### A survey of crystals that contain arsenic by calculated Debye temperature, bulk modulus, Poisson's ratio and volume per atom

Listed below are 10 crystals that contain arsenic, each with its Debye temperature, bulk modulus, Poisson's ratio and volume per atom as calculated with PET-MAD-S 1.6 in UPET.

<table>
<tr><th>crystal</th><th>structure</th><th>elastic Debye temperature (K)</th><th>bulk modulus (GPa)</th><th>Poisson's ratio</th><th>volume per atom (Å³)</th></tr>
<tr><td>Ta2Nb4AsP5</td><td>Cm</td><td>450.8</td><td>167.09</td><td>0.25</td><td>16.1</td></tr>
<tr><td>Al4SbAs2P</td><td>Pm</td><td>374.0</td><td>64.67</td><td>0.26</td><td>23.8</td></tr>
<tr><td>Ga2InSb2As</td><td>Imm2</td><td>245.5</td><td>50.46</td><td>0.26</td><td>28.7</td></tr>
<tr><td>Al3GaSb2As2</td><td>P3m1</td><td>306.7</td><td>58.98</td><td>0.27</td><td>26.1</td></tr>
<tr><td>Ba2SnAs2</td><td>Cmc2_1</td><td>190.3</td><td>34.92</td><td>0.28</td><td>33.3</td></tr>
<tr><td>Zr5As4</td><td>P6_3/mcm</td><td>359.8</td><td>122.78</td><td>0.29</td><td>19.0</td></tr>
<tr><td>AlIn2AsP2</td><td>P3m1</td><td>307.4</td><td>66.21</td><td>0.29</td><td>24.8</td></tr>
<tr><td>In5Sb4As</td><td>R3m</td><td>202.8</td><td>45.75</td><td>0.29</td><td>33.6</td></tr>
<tr><td>Ga4SbAs4N</td><td>R3m</td><td>286.5</td><td>66.60</td><td>0.30</td><td>21.7</td></tr>
<tr><td>AlIn5As5P</td><td>Pm</td><td>256.1</td><td>58.94</td><td>0.30</td><td>26.9</td></tr>
</table>

- In general, a higher bulk modulus goes with a smaller volume per atom, though not in every case.
- For AlIn2AsP2, the bulk modulus of 66.21 GPa exceeds the 64.67 GPa of Al4SbAs2P, yet its volume per atom is larger, 24.8 Å³ against 23.8 Å³, contrary to the trend.
- With 33.6 Å³, In5Sb4As has the largest volume per atom in the table, and Ta2Nb4AsP5 has the smallest, at 16.1 Å³.